### Basal-plane lattice thermal conductivity at 300 K, shear modulus, minimum optical phonon frequency and transverse speed of sound of crystals of space group I-42d

We calculated the basal-plane lattice thermal conductivity at 300 K, shear modulus, minimum optical phonon frequency and transverse speed of sound of 10 crystals of space group I-42d at the PBEsol level with the unnamed plane-wave code. The values are listed in the table below.

| crystal | basal-plane lattice thermal conductivity at 300 K (W/(m K)) | shear modulus (GPa) | min. optical phonon at Γ (cm⁻¹) | transverse speed of sound (km/s) |
|---|---|---|---|---|
| Hg2SeS | 1 | 15.0 | 20.2 | 1.4 |
| GaAgSe2 | 1 | 18.5 | 24.6 | 1.8 |
| In2BiAs | 4 | 19.4 | 28.8 | 1.7 |
| AlGaBi2 | 14 | 21.4 | 32.9 | 1.8 |
| CdPbAs2 | 6 | 18.9 | 34.5 | 1.7 |
| CdSnAs2 | 8 | 23.9 | 40.0 | 2.1 |
| CdGeAs2 | 7 | 28.7 | 41.4 | 2.3 |
| CdSiAs2 | 7 | 32.4 | 44.9 | 2.5 |
| CdPbP2 | 15 | 25.0 | 47.6 | 2.0 |
| InCuTe2 | 9 | 20.9 | 48.1 | 1.9 |

CdSiAs2 shows the highest transverse speed of sound of all entries, 2.5 km/s. At the other end of the range lies Hg2SeS, with 1.4 km/s. As a rule, though not in every case, the transverse speed of sound is higher for crystals whose shear modulus is higher. In2BiAs and GaAgSe2 depart from this trend: In2BiAs has the higher shear modulus (19.4 GPa against 18.5 GPa), yet its transverse speed of sound is lower (1.7 km/s against 1.8 km/s). Replacing one element by the one below it in the same group lowers the transverse speed of sound at every step: CdSiAs2 2.5 km/s, CdGeAs2 2.3 km/s, CdSnAs2 2.1 km/s, CdPbAs2 1.7 km/s.